All values below come from r2SCAN calculations in VASP and give the distance to the site's neighbours, change in volume per atom and density of states near the Fermi level of 12 point defects in crystals that contain hydrogen.

| crystal | crystal structure | defect | mean distance to neighbours (Å) | change in volume (%) | DOS within 0.4 eV of the Fermi level (states/eV per atom) |
|---|---|---|---|---|---|
| YZrHCl | R3m | Bi-doped, cell of 28 atoms | 3.05 | -0.8 | 0.52 |
| Y2H2C | P-3m1 | Si-doped, cell of 30 atoms | 2.73 | 4.2 | 0.18 |
| AcH2 | fluorite | F-doped, cell of 48 atoms | 2.60 | 0.2 | 0.28 |
| LuH2 | fluorite | C-doped, cell of 24 atoms | 2.19 | 4.2 | 0.13 |
| TiH2 | I4/mmm | 6.25% O | 2.15 | 3.6 | 0.42 |
| TiH | rock salt | Fe-doped, cell of 32 atoms | 2.14 | -1.8 | 0.69 |
| ScH2 | fluorite | 6.25% O | 2.06 | 2.2 | 0.25 |
| ZrH | P4_2/mmc | 6.25% Hf | 2.02 | -0.5 | 0.49 |
| NbH2 | fluorite | C-doped, cell of 24 atoms | 1.99 | 4.6 | 0.40 |
| ZnGeH6 | R-3 | Li-doped, cell of 32 atoms | 1.96 | -9.6 | 0.11 |
| HfH2 | I4/mmm | W-doped, cell of 48 atoms | 1.94 | -1.1 | 0.24 |
| V2H | I4_1/amd | 12.5% N | 1.91 | 1.4 | 0.57 |

At the top in distance to the site's neighbours stands Bi-doped YZrHCl with 3.05 Å, at the bottom V2H with 12.5% N with 1.91 Å. The table shows no consistent connection between change in volume per atom and distance to the site's neighbours.